The table below holds outward shift of the neighbours and defect formation energy for 16 point defects in crystals that contain magnesium. All values were calculated with PET-OMat-S using UPET 0.3.1.

```
crystal      crystal structure                                                                          defect  mean outward shift of neighbours (Å)  defect formation energy (eV)
Mg2Zn3O5                   R3m                                      Zn vacancy (site 1 of 3), cell of 29 atoms                                 0.243                           5.4
Mg3PN                     Pnma                                               P-on-N antisite, cell of 40 atoms                                 0.217                           2.6
Mg3AsP                    Pmm2                                      Mg vacancy (site 1 of 3), cell of 29 atoms                                 0.115                           2.2
MgZn3Se2S2                Amm2                                             Se-on-Mg antisite, cell of 32 atoms                                 0.098                           4.3
La3Mg3Ga2Tl                 P3                                             La-on-Mg antisite, cell of 27 atoms                                 0.071                           0.6
Mg2Cu3Au                  R-3m  Au-on-Cu antisite, −0.75% biaxial strain in the (0001) plane, cell of 24 atoms                                 0.050                          -0.3
Mg2AlIn                   P2/m                                                    Al vacancy, cell of 31 atoms                                 0.047                           0.5
MgAuSb                   I-4m2             Mg vacancy, −2% biaxial strain in the (001) plane, cell of 23 atoms                                 0.035                           0.7
MgPd3               Cu3Au type                                             Pd-on-Mg antisite, cell of 32 atoms                                -0.005                          -0.2
Li3Mg2                    C2/m                                             Li-on-Mg antisite, cell of 35 atoms                                -0.015                          -0.1
MgAlMo4                   C2/m                                             Al-on-Mg antisite, cell of 36 atoms                                -0.025                          -1.4
MgCu4Sn                  F-43m                                                    Cu vacancy, cell of 23 atoms                                -0.045                           0.9
MgZn2              cubic Laves                                                    Zn vacancy, cell of 23 atoms                                -0.094                           0.2
MgGeCS                    Pmm2                                                     S vacancy, cell of 31 atoms                                -0.097                           2.6
MgAl2S4                 spinel                                             Al-on-Mg antisite, cell of 28 atoms                                -0.106                           1.5
CaMgC4                      Cm                                       C vacancy (site 4 of 4), cell of 23 atoms                                -0.781                           2.8
```

Defect formation energy versus outward shift of the neighbours: no discernible pattern. The highest defect formation energy belongs to the Zn vacancy in Mg2Zn3O5 (5.4 eV) and the lowest to the Al-on-Mg antisite in MgAlMo4 (-1.4 eV). Mean defect formation energy: 3.3 eV for the 3 crystals that contain zinc, 1.0 eV for the others.

Reference for the defect energies is the pure elements, with which atoms are exchanged. All defects are neutral.